Below are PBE values of transverse speed of sound and Young's modulus for 18 crystals that contain gallium, all calculated with VASP 6.6.1.

```
crystal	transverse speed of sound (km/s)	Young's modulus (GPa)
ScAl2GaN4 (P4mm)	5.72	379.69
Ga3AlN4 (Pm-3m)	4.87	371.68
Sc3GaN4 (Pm-3m)	5.38	337.06
Al2GaInN4 (P-4m2)	4.27	232.90
MgGa2O4 (R3m)	3.94	202.67
LaGaO3 (R-3c)	3.28	195.46
AlGaPN (Pmm2)	4.16	164.56
Al5GaAs5P (Pmm2)	3.36	103.10
AlGa4As5 (R3m)	2.91	99.84
AlGaIn2P4 (Pmm2)	3.12	97.73
GaIn3P4 (P-43m)	2.79	88.27
Ga2In2SbP3 (Cmm2)	2.64	82.29
Al3GaSb4 (P-43m)	2.57	72.56
GaAlSb2 (Cm)	2.46	72.28
GaSb (wurtzite)	2.31	70.05
Ga3InSb4 (P-43m)	2.13	60.85
ZnAlGaSe4 (I-4)	2.29	58.69
GaInSb2 (P3m1)	2.02	56.10
```

Of all entries, ScAl2GaN4 has the highest Young's modulus, at 379.69 GPa, and GaInSb2 the lowest Young's modulus, at 56.10 GPa. Across the table, a higher transverse speed of sound and a higher Young's modulus generally occur together. Compared with Ga3AlN4, Sc3GaN4 has a higher transverse speed of sound (5.38 km/s versus 4.87 km/s) and yet a lower Young's modulus (337.06 GPa versus 371.68 GPa). Averaged over the 5 crystals that contain nitrogen, the Young's modulus is 297.18 GPa, against 96.91 GPa for the rest.